### Crystals with the rock-salt structure: calculated density and band gap

The following table reports the density and band gap of 9 crystals with the rock-salt structure. All values were computed at the r2SCAN+SOC level with VASP.

```
crystal  density (g/cm³)  band gap (eV)
AuBr                9.76          0.000
YSb                 5.84          0.000
ZrN                 7.24          0.000
PbS                 7.54          0.299
ScN                 4.28          0.324
YN                  5.82          0.579
AlN                 4.15          5.542
LiBr                3.51          5.699
LiF                 2.72         10.310
```

Crystals with a larger band gap tend to have a lower density. Not all crystals follow this pattern. The band gap is larger for PbS (0.299 eV) than for YSb (0.000 eV), whereas the density of PbS (7.54 g/cm³) is higher than that of YSb (5.84 g/cm³). The density is highest for AuBr (9.76 g/cm³) and lowest for LiF (2.72 g/cm³).